**Densities across crystals of space group P4/mmm**

For 9 crystals of space group P4/mmm, I give the densities below. These are calculated values, obtained with PBE as implemented in the unnamed plane-wave code. The mean atomic mass is not a calculated result. It follows directly from the formula.

| crystal | mean atomic mass (u) | density (g/cm³) |
|---|---|---|
| NiPt | 126.9 | 15.71 |
| In3S2 | 81.7 | 4.87 |
| Zn2SbO4 | 45.2 | 4.55 |
| WTe3Cl2 | 106.3 | 3.69 |
| W2Se | 148.9 | 11.28 |
| BeCoF4 | 24.0 | 4.27 |
| NaMo | 59.5 | 5.24 |
| GeSn3Te4 | 117.4 | 6.18 |
| LaHfO | 111.1 | 9.31 |

The density and the mean atomic mass tend to rise together in this table. I note an exception in Zn2SbO4 and WTe3Cl2. The density is 4.55 g/cm³ for Zn2SbO4 and 3.69 g/cm³ for WTe3Cl2, and the mean atomic mass is 45.2 u and 106.3 u, so the mean atomic mass of Zn2SbO4 is lower. I find WTe3Cl2 less dense than Zn2SbO4 even though its atoms are heavier. They occupy more room (47.8 Å³ versus 16.5 Å³ per atom), and since density is mass per volume, that is what makes the difference. The highest density in the table belongs to NiPt, at 15.71 g/cm³, and the lowest to WTe3Cl2, at 3.69 g/cm³.